## Maximum shift of a host atom and outward shift of the neighbours of point defects in crystals that contain phosphorus

Calculated maximum shift of a host atom and outward shift of the neighbours of 15 point defects in crystals that contain phosphorus are given below. Method: PBE. Program: VASP 6.6.1.

```
crystal      crystal structure                                                      defect  max. shift of a host atom (Å)  mean outward shift of neighbours (Å)
Al2In3As3P2                R3m  In-on-P antisite (next to 1 Al and 3 In), cell of 30 atoms                            0.3                                  0.19
AlIn2P3                   P3m1                  In vacancy (site 1 of 2), cell of 23 atoms                            0.2                                 -0.23
Zn2HgSn3P6               P-4m2                          P-on-Zn antisite, cell of 24 atoms                            0.3                                  0.01
Al2Ga3AsP4                Imm2         Ga vacancy (next to 1 As and 3 P), cell of 29 atoms                            0.4                                 -0.16
AlIn2AsP2                 P3m1  Al-on-P antisite (next to 1 Al and 3 In), cell of 24 atoms                            0.2                                  0.10
Ga4AsP3                   R-3m   P-on-Ga antisite (next to 1 Ga and 3 P), cell of 32 atoms                            0.1                                  0.00
Cs4PBr                    R-3m                                 P vacancy, cell of 23 atoms                            0.3                                  0.23
Ga2PN                     P3m1                   P vacancy (site 1 of 3), cell of 35 atoms                            0.3                                 -0.26
In3As2P                   P3m1           P-on-In antisite (next to 4 As), cell of 24 atoms                            0.2                                 -0.16
GaAlP2                     R3m                          P-on-Al antisite, cell of 28 atoms                            0.1                                  0.05
Al6As3PN2                 P31m                           P-on-N antisite, cell of 36 atoms                            0.4                                  0.33
AlIn2As2P                   Cm                          Al-on-P antisite, cell of 36 atoms                            0.2                                  0.11
Ni2P                     P-62m                  Ni vacancy (4-fold site), cell of 26 atoms                            0.2                                 -0.08
AlGa4InP6                 P3m1           In-on-Ga antisite (site 2 of 4), cell of 36 atoms                            0.1                                  0.14
In2AsP                     R3m  As-on-In antisite (next to 1 As and 3 P), cell of 32 atoms                            0.1                                 -0.03
```

No clear connection between maximum shift of a host atom and outward shift of the neighbours is apparent here. The outward shift of the neighbours of the P-on-N antisite in Al6As3PN2, 0.33 Å, is the largest in the table. That of the P vacancy in Ga2PN, -0.26 Å, is the smallest.